Computed shear modulus, elastic constant C13 and elastic constant C33 of crystals that contain sulfur

All values in the table below are results of calculations with MACE-MPA-0 in MACE. They give the shear modulus, elastic constant C13 and elastic constant C33 of 7 crystals that contain sulfur. The calculations do not show which of these crystals can actually be prepared. Some have been described only theoretically.

| crystal | structure | shear modulus (GPa) | C13 (GPa) | C33 (GPa) |
|---|---|---|---|---|
| ZnSiCS | P3m1 | 49 | 74 | 250.21 |
| MgPbS2 | R-3m | 32 | 40 | 111.67 |
| ZnS | P6_3mc | 31 | 39 | 131.96 |
| Ba2ZrSnS6 | P4/mmm | 28 | 31 | 97.01 |
| Ce2CuS4 | I4/mmm | 22 | 40 | 125.95 |
| Mg4CdTeS4 | R3m | 15 | 33 | 79.68 |
| GaInS3 | R3c | 11 | 27 | 90.01 |

Of all crystals listed, ZnSiCS has the highest elastic constant C33 (250.21 GPa) and Mg4CdTeS4 the lowest (79.68 GPa). A higher elastic constant C33 goes, as a rule, with a higher shear modulus. The tendency does not hold for ZnS and MgPbS2. With an elastic constant C33 of 131.96 GPa, ZnS exceeds MgPbS2 (111.67 GPa), but the shear modulus of ZnS, 31 GPa, is lower than that of MgPbS2, 32 GPa.